Using PET-OMat-S in UPET, the shear modulus, elastic constant C44 and minimum optical phonon frequency were calculated for 10 crystals that contain carbon, and the results are tabulated below.

| crystal | structure | shear modulus (GPa) | C44 (GPa) | min. optical phonon at Γ (cm⁻¹) |
|---|---|---|---|---|
| ScVInC | P-6m2 | 64.62 | 58.53 | 56 |
| WGeC2 | P3m1 | 68.05 | 46.58 | 94 |
| ZrTaC2 | R-3m | 185.08 | 207.42 | 143 |
| NbCrAlC | P-6m2 | 102.50 | 119.37 | 85 |
| TiSiC2 | P-4m2 | 49.49 | 29.58 | 242 |
| Ti3Cr3Al2C4 | P3m1 | 107.87 | 112.25 | 69 |
| Si3Pb2C5 | P3m1 | 94.60 | 78.19 | 48 |
| TiCrAlC | P-3m1 | 108.87 | 119.13 | 98 |
| TaVC2 | R3m | 53.85 | 49.88 | 116 |
| Ti3CN | R-3 | 112.20 | 118.39 | 205 |

The elastic constant C44 of ZrTaC2 is the highest in the table, at 207.42 GPa, and that of TiSiC2 the lowest, at 29.58 GPa. The elastic constant C44 and the shear modulus broadly move together: crystals with a higher elastic constant C44 generally have a higher shear modulus. Compare NbCrAlC with Ti3CN: the elastic constant C44 is 119.37 GPa against 118.39 GPa, so higher for NbCrAlC, while the shear modulus of NbCrAlC is lower, 102.50 GPa against 112.20 GPa.

Some of these crystals exist only on paper, and calculations like these do not show which of them can be made.